Exercise on crystals of space group P-62m that contain nitrogen: Poisson's ratio, longitudinal speed of sound and lattice parameter a

The table below lists the Poisson's ratio, longitudinal speed of sound and lattice parameter a of 6 crystals of space group P-62m that contain nitrogen, all calculated with MACE-MPA-0 in MACE.

```
crystal     Poisson's ratio  longitudinal speed of sound (km/s)   a (Å)
Zr3HfCr2N6             0.29                                 6.1  5.3458
TaNb5N6                0.31                                 8.3  5.1346
Ta2WN3                 0.40                                 5.5  5.0925
TiTaWN3                0.38                                 5.6  4.9936
TaMo2N3                0.32                                 7.5  4.9608
TaW2N3                 0.33                                 6.6  4.9306
```

- The Poisson's ratio ranges from 0.29 for Zr3HfCr2N6 to 0.40 for Ta2WN3.
- Crystals with a higher Poisson's ratio mostly have a lower longitudinal speed of sound, although this is a tendency rather than a strict rule.
- TaMo2N3 and Zr3HfCr2N6 go against this. The Poisson's ratio is higher for TaMo2N3 (0.32) than for Zr3HfCr2N6 (0.29), whereas the longitudinal speed of sound of TaMo2N3, 7.5 km/s, is higher than that of Zr3HfCr2N6, 6.1 km/s.
- The 3 crystals that contain tungsten have a mean Poisson's ratio of 0.37, the others one of 0.31.